# Table of volume per atom and density for crystals that contain aluminium

This table covers 16 crystals that contain aluminium. For each crystal it gives the volume per atom and density. The values come from calculations with SevenNet-l3i5, run in SevenNet.

| crystal | volume per atom (Å³) | density (g/cm³) |
|---|---|---|
| Al2BN3 (P6_3mc) | 9.15 | 3.231 |
| LuAl2InO6 (P4/mmm) | 10.05 | 7.266 |
| Al2InN3 (Immm) | 10.14 | 5.753 |
| AlCo3C (Pm-3m) | 10.33 | 6.940 |
| Sc4Al3GaO12 (R3) | 10.50 | 4.131 |
| LaLuAl2O6 (Fm-3m) | 10.53 | 7.314 |
| YSc2AlN4 (Cm) | 11.84 | 4.589 |
| Ti4Al2CN (P-3m1) | 13.66 | 4.125 |
| Al3BiO6 (Pm) | 14.72 | 4.354 |
| AlNi2Se2 (I4/mmm) | 17.01 | 5.904 |
| Al3GaIn4S12 (R3) | 20.26 | 4.076 |
| AlGa4InP6 (P3m1) | 21.75 | 3.858 |
| LaAl2Ge2 (P-3m1) | 22.83 | 4.918 |
| AlInP2 (Ima2) | 23.52 | 3.596 |
| AlAgTeS (Cc) | 26.19 | 4.669 |
| Al2Ga2InSb5 (Cm) | 31.17 | 4.885 |

Sorting these crystals by density gives no clear pattern in the volume per atom. Density equals the mean atomic mass in u divided by the volume per atom in Å³. This ratio times 1.6605 is the density in g/cm³.